**Data for point defects in crystals that contain cadmium: defect formation energy and outward shift of the neighbours**

Calculations with SevenNet-l3i5 in SevenNet were performed for 8 point defects in crystals that contain cadmium, and the resulting defect formation energy and outward shift of the neighbours are collected in the table below.

| crystal | crystal structure | defect | defect formation energy (eV) | mean outward shift of neighbours (Å) |
|---|---|---|---|---|
| ZnCdO2 | P-4m2 | Zn vacancy, cell of 31 atoms | 4.85 | 0.429 |
| BaSrCd4As4 | P-3m1 | Cd-on-As antisite (4-fold site), cell of 30 atoms | 1.59 | 0.167 |
| MgCd3Se4 | R-3m | Se vacancy (next to 6 Cd), cell of 31 atoms | 1.57 | 0.122 |
| Cd2SeS | P3m1 | Se-on-S antisite (site 1 of 2), cell of 32 atoms | 0.03 | 0.083 |
| CaCdF4 | R-3m | F vacancy (next to 3 Ca and 1 Cd), cell of 23 atoms | 5.23 | 0.068 |
| Mg2Zn3CdO6 | P3m1 | Zn-on-Cd antisite, cell of 48 atoms | −0.48 | −0.106 |
| Cd3As2 | P4_2/nmc | As vacancy (site 1 of 3), cell of 39 atoms | 0.95 | −0.297 |
| HfCdO3 | R32 | Hf-on-Cd antisite, cell of 30 atoms | −3.53 | −0.347 |

As a rule, the crystals with the higher defect formation energy are also those with the larger outward shift of the neighbours. This does not hold for the F vacancy in CaCdF4 and the Cd-on-As antisite in BaSrCd4As4. The defect formation energy of the F vacancy in CaCdF4 is higher (5.23 eV against 1.59 eV), but its outward shift of the neighbours is smaller (0.068 Å against 0.167 Å). In this set, the defect formation energy is highest for the F vacancy in CaCdF4 and lowest for the Hf-on-Cd antisite in HfCdO3, with values of 5.23 eV and −3.53 eV. The defects are neutral, and their energies refer to atoms exchanged with the pure elements.